Below are density of states near the Fermi level and mean nearest-neighbour distance of 13 films with (100) faces, calculated with PBEsol using GPAW.

| crystal | crystal structure | film | DOS within 0.2 eV of the Fermi level (states/eV per atom) | mean nearest-neighbour distance (Å) |
|---|---|---|---|---|
| NaYBi(100) | I4/mmm | 9.6 Å | 0.8 | 3.13 |
| AlPb(100) | C2/m | 5.3 Å | 0.6 | 2.98 |
| Sn(100) | I4_1/amd | 11.7 Å | 0.5 | 2.97 |
| Hf3Ge2(100) | P4/mbm | 3.5 Å | 1.4 | 2.74 |
| TaGa3(100) | I4/mmm | 9.5 Å | 0.4 | 2.68 |
| LiZrSiAs(100) | P4/nmm | 7.3 Å | 0.5 | 2.52 |
| PdPtGe2(100) | Pmn2_1 | 3.6 Å | 0.4 | 2.52 |
| ZrTiSi2(100) | Pmn2_1 | 3.7 Å | 0.7 | 2.51 |
| NiPd2RuGe2(100) | P4/nmm | 7.3 Å | 0.7 | 2.44 |
| TiNiGe2(100) | Pmn2_1 | 3.9 Å | 0.6 | 2.44 |
| Co2NiCu(100) | I4/mmm | 5.1 Å | 1.5 | 2.42 |
| Al2CoNi(100) | P2_1 | 13.7 Å | 0.7 | 2.38 |
| AlBP2(100) | C2/m | 5.9 Å | 0.2 | 2.00 |

Of all entries, NaYBi(100) has the largest mean nearest-neighbour distance (3.13 Å) and AlBP2(100) the smallest (2.00 Å). Sorting the table by density of states near the Fermi level leaves the mean nearest-neighbour distance without any clear pattern.